Crystals that contain hafnium and their calculated maximum atomic spin moments

The maximum atomic spin moments of 20 crystals that contain hafnium, calculated at the PBE level with CP2K 2026.2, are listed in the table. The geometries used here were obtained from an earlier relaxation with PBEsol. The values of the mean atomic mass are derived from the composition alone and are not results of the calculations.

<table>
<tr><th>crystal</th><th>mean atomic mass (u)</th><th>max. spin moment of an atom (μB)</th></tr>
<tr><td>Hf2MoGeO8 (Pmm2)</td><td>54.46</td><td>0.000</td></tr>
<tr><td>Hf3Co3SiGe2 (P-62m)</td><td>98.40</td><td>0.270</td></tr>
<tr><td>HfTi2NbO8 (C2/m)</td><td>41.26</td><td>0.301</td></tr>
<tr><td>HfVSiC (R3m)</td><td>67.38</td><td>0.492</td></tr>
<tr><td>La2HfNiO6 (P4/mmm)</td><td>61.10</td><td>0.619</td></tr>
<tr><td>ZrHfCoNi3Si4 (P2)</td><td>61.71</td><td>0.631</td></tr>
<tr><td>ZrHfTiVO8 (Pm)</td><td>41.38</td><td>1.026</td></tr>
<tr><td>ZrHfV2O8 (P422)</td><td>41.63</td><td>1.054</td></tr>
<tr><td>HfCo (CsCl type)</td><td>118.71</td><td>1.132</td></tr>
<tr><td>HfVO4 (Pc)</td><td>48.90</td><td>1.137</td></tr>
<tr><td>HfVO4 (Cmmm)</td><td>48.90</td><td>1.141</td></tr>
<tr><td>Hf2TiVO8 (Pmm2)</td><td>48.65</td><td>1.168</td></tr>
<tr><td>HfVS4 (P2_1/c)</td><td>59.61</td><td>1.445</td></tr>
<tr><td>HfTi2MoO8 (Cmm2)</td><td>41.51</td><td>1.574</td></tr>
<tr><td>HfMnSi (Cmcm)</td><td>87.17</td><td>1.733</td></tr>
<tr><td>HfCrCN (P3m1)</td><td>64.13</td><td>2.096</td></tr>
<tr><td>HfNb2MnP2 (Pmn2_1)</td><td>80.20</td><td>2.329</td></tr>
<tr><td>Sr2HfMnO6 (P4/mmm)</td><td>50.47</td><td>2.794</td></tr>
<tr><td>Hf4CrN5 (I4/m)</td><td>83.60</td><td>2.952</td></tr>
<tr><td>HfFe2PbO6 (R3)</td><td>59.34</td><td>3.923</td></tr>
</table>

The largest maximum atomic spin moment is found for HfFe2PbO6 (3.923 μB), the smallest for Hf2MoGeO8 (0.000 μB). The maximum atomic spin moment and the mean atomic mass of the listed crystals do not appear to be correlated in any clear way. Averaged over the 3 crystals that contain manganese, the maximum atomic spin moment amounts to 2.285 μB. The average over the rest of the table is 1.233 μB.